**Elastic constant C33, elastic constant C11, maximum zone-centre phonon frequency without LO shift and formation energy of crystals that contain niobium**

The table below lists elastic constant C33, elastic constant C11, maximum zone-centre phonon frequency without LO shift and formation energy for 13 crystals that contain niobium, calculated with PET-OMAD-S in UPET.

| crystal | structure | C33 (GPa) | C11 (GPa) | max. phonon at Γ, no LO shift (cm⁻¹) | formation energy (eV/atom) |
|---|---|---|---|---|---|
| Ta3Nb3Pb2 | R32 | 191.2 | 211 | 209.80 | 0.160 |
| Ta3Nb | P4/mmm | 197.0 | 199 | 191.71 | 0.001 |
| Ta3Nb3Al2 | R32 | 211.0 | 225 | 281.81 | -0.152 |
| ZrNbC | R3m | 243.3 | 261 | 607.01 | -0.584 |
| NbAl7Rh3W | P312 | 277.5 | 239 | 377.91 | -0.397 |
| Nb2SiC | R-3m | 281.3 | 241 | 644.49 | -0.524 |
| TaNb2P3 | I4/mmm | 305.3 | 260 | 403.78 | -0.649 |
| NbSi2 | P6_422 | 361.9 | 308 | 377.18 | -0.657 |
| NbSiC2 | R3m | 373.5 | 330 | 719.93 | 0.106 |
| Ti4NbN5 | R-3m | 428.6 | 475 | 615.57 | -1.810 |
| HfTi2NbN4 | P-6m2 | 497.1 | 472 | 688.33 | -1.741 |
| Zr2NbCN2 | I4mm | 515.1 | 429 | 612.50 | -1.417 |
| HfNbC2 | I4_1/amd | 557.6 | 563 | 609.82 | -0.855 |

In most pairs of crystals, the one with the higher elastic constant C11 has the lower formation energy. NbSiC2 and Nb2SiC run against this tendency. NbSiC2 has the higher elastic constant C11, 330 GPa against 241 GPa, yet its formation energy is higher: 0.106 eV/atom against -0.524 eV/atom. Another exception: HfNbC2 has a higher elastic constant C11 than HfTi2NbN4 (563 GPa versus 472 GPa), while its formation energy is higher (-0.855 eV/atom versus -1.741 eV/atom).